The table below holds calculated values of maximum shift of a host atom and density of states near the Fermi level for 6 point defects in crystals that contain silver. All of them come from LDA runs in VASP.

| crystal | crystal structure | defect | max. shift of a host atom (Å) | DOS within 0.4 eV of the Fermi level (states/eV per atom) |
|---|---|---|---|---|
| AlAg | WC type | Al-on-Ag antisite, cell of 36 atoms | 0.02 | 0.29 |
| MgAg | R-3m | Mg vacancy, cell of 31 atoms | 0.08 | 0.32 |
| InAgAu3 | P3m1 | Ag vacancy, cell of 29 atoms | 0.23 | 0.31 |
| YInAg4 | F-43m | Ag-on-Y antisite, cell of 24 atoms | 0.27 | 0.33 |
| Mg2Cu3Ag | R-3m | Mg vacancy, cell of 23 atoms | 0.32 | 0.35 |
| SrAg2Sn2 | I4/mmm | Sn vacancy, cell of 24 atoms | 1.28 | 0.43 |

The Al-on-Ag antisite in AlAg shows the smallest maximum shift of a host atom, 0.02 Å, and the Sn vacancy in SrAg2Sn2 the largest, 1.28 Å. A larger maximum shift of a host atom tends to go with a higher density of states near the Fermi level. Compare the Ag vacancy in InAgAu3 with the Mg vacancy in MgAg: the Ag vacancy in InAgAu3 has the larger maximum shift of a host atom (0.23 Å versus 0.08 Å) but the lower density of states near the Fermi level (0.31 states/eV per atom versus 0.32 states/eV per atom).